Calculated formation energy, density of states near the Fermi level and mean nearest-neighbour distance for crystals that contain aluminium

For 8 crystals that contain aluminium, the table reports the formation energy, density of states near the Fermi level and mean nearest-neighbour distance. These are calculated values: VASP was used with PBEsol throughout.

| crystal | structure | formation energy (eV/atom) | DOS within 0.2 eV of the Fermi level (states/eV per atom) | mean nearest-neighbour distance (Å) |
|---|---|---|---|---|
| Mg2Al5 | I4/mmm | 0.00 | 0.393 | 2.87 |
| Al2Cu2Ag | R-3m | −0.05 | 0.280 | 2.59 |
| Al3Co | Imm2 | −0.24 | 0.344 | 2.45 |
| Al3CoNiCu | Amm2 | −0.51 | 0.441 | 2.47 |
| NbAlCoIr | P4mm | −0.58 | 0.631 | 2.54 |
| Al5NiRh2 | Pmm2 | −0.58 | 0.394 | 2.50 |
| ZrTaAlC | P-3m1 | −0.62 | 0.331 | 2.38 |
| Ti3AlN4 | P3m1 | −1.43 | 0.610 | 1.93 |

The highest formation energy in the table belongs to Mg2Al5, at 0.00 eV/atom. The lowest belongs to Ti3AlN4, at −1.43 eV/atom. The formation energy and the mean nearest-neighbour distance tend to go together in this table: a higher formation energy usually comes with a larger mean nearest-neighbour distance. Not every pair follows the trend. Al3Co, whose formation energy is higher than that of NbAlCoIr (−0.24 eV/atom versus −0.58 eV/atom), has a mean nearest-neighbour distance of 2.45 Å, which is smaller than the 2.54 Å found for NbAlCoIr.